Density, formation energy and mean nearest-neighbour distance in a set of crystals of four elements

We calculated the density, formation energy and mean nearest-neighbour distance of 10 crystals of four elements with PBEsol, using VASP 6.6.1, and the results are collected in the table. The mean atomic mass is not a calculated result. It follows directly from the formula.

\begin{tabular}{lrrrrr}
\hline
crystal & structure & density (g/cm³) & mean atomic mass (u) & formation energy (eV/atom) & mean nearest-neighbour distance (Å) \\
\hline
AgBiTeO & P4/nmm & 9.31 & 115 & -0.6194 & 2.613 \\
In2Au2Te3O3 & C2 & 8.20 & 105 & -0.4932 & 2.311 \\
CrNiTeS & P3m1 & 7.00 & 68 & -0.2165 & 2.454 \\
Ba2NaReO6 & Fm-3m & 6.76 & 58 & -2.3476 & 2.136 \\
La2AgSi3Ge3 & Amm2 & 6.05 & 76 & -0.3812 & 2.580 \\
CsRbGeI6 & F-43m & 4.92 & 117 & -0.9827 & 3.036 \\
Al3Ga3Sb5P & Cm & 4.70 & 77 & -0.1385 & 2.558 \\
KCaLuH6 & P-6m2 & 4.22 & 29 & -0.4164 & 2.229 \\
Mg4Cu4Se3S5 & R3m & 3.75 & 47 & -0.6616 & 2.336 \\
Li2Mg2CO & R3m & 2.22 & 15 & -0.6326 & 2.150 \\
\hline
\end{tabular}

The mean atomic mass and the mean nearest-neighbour distance tend to move together. A higher mean atomic mass usually comes with a larger mean nearest-neighbour distance, but not in every case. One exception is In2Au2Te3O3 compared with CrNiTeS. Although the mean atomic mass of In2Au2Te3O3 is higher, at 105 u against 68 u, its mean nearest-neighbour distance of 2.311 Å is smaller than the 2.454 Å of CrNiTeS. Another case runs against the tendency. Ba2NaReO6 has a higher mean atomic mass than KCaLuH6, 58 u compared with 29 u, but its mean nearest-neighbour distance of 2.136 Å is smaller than the 2.229 Å found for KCaLuH6. No crystal in the table exceeds CsRbGeI6 in mean nearest-neighbour distance, which reaches 3.036 Å there, and none falls below Ba2NaReO6, at 2.136 Å.